For each of 12 crystals of space group Pmn2_1, the table gives the minimum optical phonon frequency, Poisson's ratio and transverse speed of sound as calculated with PET-OMAD-S in UPET 0.3.1.

```
crystal,min. optical phonon at Γ (cm⁻¹),Poisson's ratio,transverse speed of sound (km/s)
Hf2TiNbN4,92.9,0.267,3.6
VWC,122.6,0.283,3.4
NbWC,117.0,0.290,3.2
TiWO5,26.2,0.346,3.0
IrSbS,93.5,0.272,2.7
Li3BiO4,69.7,0.293,2.3
BaSrCa2Sn2,53.2,0.240,2.0
ZnCu2PbS4,44.8,0.353,2.0
MgPb2S3,23.4,0.275,1.9
GaAgHg2S4,21.8,0.369,1.7
GePb2C,29.7,0.314,1.7
MgHg2S3,20.3,0.376,1.6
```

VWC has the highest minimum optical phonon frequency (122.6 cm⁻¹), while MgHg2S3 has the lowest minimum optical phonon frequency (20.3 cm⁻¹). The minimum optical phonon frequency and the transverse speed of sound broadly move together: crystals with a higher minimum optical phonon frequency generally have a higher transverse speed of sound. Compare BaSrCa2Sn2 with TiWO5: the minimum optical phonon frequency is 53.2 cm⁻¹ against 26.2 cm⁻¹, so higher for BaSrCa2Sn2, while the transverse speed of sound of BaSrCa2Sn2 is lower, 2.0 km/s against 3.0 km/s. The mean minimum optical phonon frequency is 89.8 cm⁻¹ over the 3 crystals that contain carbon and 49.5 cm⁻¹ over the remainder. Such calculations cannot confirm that all of these crystals can be made. Some have so far existed only on paper.